# Transverse speed of sound, elastic constant C44, Poisson's ratio and Young's modulus for a set of crystals of the Cu3Au type

For 14 crystals of the Cu3Au type, we calculated the transverse speed of sound, elastic constant C44, Poisson's ratio and Young's modulus with PBEsol, using the unnamed code, and collect the results in the following table.

| crystal | transverse speed of sound (km/s) | C44 (GPa) | Poisson's ratio | Young's modulus (GPa) |
|---|---|---|---|---|
| VIr3 | 3.5 | 290.07 | 0.23 | 579.2 |
| NbIr3 | 3.4 | 269.82 | 0.24 | 548.2 |
| TaIr3 | 3.2 | 277.51 | 0.24 | 561.0 |
| ZrIr3 | 3.0 | 220.88 | 0.26 | 422.4 |
| Rh3Mo | 3.7 | 201.66 | 0.26 | 428.6 |
| VRu3 | 3.7 | 200.36 | 0.29 | 391.9 |
| FeCo3 | 3.3 | 151.10 | 0.31 | 259.4 |
| AlPt3 | 2.5 | 130.70 | 0.31 | 283.3 |
| AgMo3 | 3.0 | 164.36 | 0.32 | 259.1 |
| Mg3Cd | 2.2 | 23.00 | 0.32 | 45.0 |
| CoPt3 | 2.4 | 130.85 | 0.33 | 278.9 |
| Fe3Au | 2.6 | 122.04 | 0.33 | 211.5 |
| ZnPt3 | 2.1 | 111.41 | 0.35 | 221.9 |
| MgIn3 | 1.2 | 11.47 | 0.40 | 26.3 |

At the two ends of the range in Poisson's ratio are MgIn3, with 0.40, and VIr3, with 0.23. Looking down the table, one sees that the Young's modulus mostly runs opposite to the Poisson's ratio: crystals with a higher Poisson's ratio usually have a lower Young's modulus. CoPt3 is an exception to this trend: its Poisson's ratio is higher than that of AgMo3 (0.33 against 0.32), yet its Young's modulus is higher (278.9 GPa against 259.1 GPa). The mean Poisson's ratio is 0.24 for the 4 crystals that contain iridium and 0.32 for all other entries.